Below are density of states near the Fermi level and net spin moment per atom for 6 films that contain tungsten. These are calculated values, obtained with PBE in FLEUR MaX-R8.1. Before these calculations, all structures had been relaxed with PBEsol.

| crystal | film | DOS within 0.2 eV of the Fermi level (states/eV per atom) | net moment per atom (μB) |
|---|---|---|---|
| Co3W2Si4(111) | 9 Å, W at the surface | 0.456 | 0.2 |
| TiWMoSi6(001) | 10 Å, Ti at the surface | 0.583 | 0.0 |
| Cr3W2B10(11-20) | 7 Å, W at the surface | 0.657 | 0.0 |
| Mn2Ni5W3(110) | 9 Å, Mn at the surface | 0.971 | 0.7 |
| Fe2Co3W(010) | 12 Å, W at the surface | 1.168 | 1.4 |
| Ti2W3(110) | 11 Å, Ti at the surface | 1.283 | 0.0 |

Knowing the density of states near the Fermi level of a crystal here says little about its net spin moment per atom.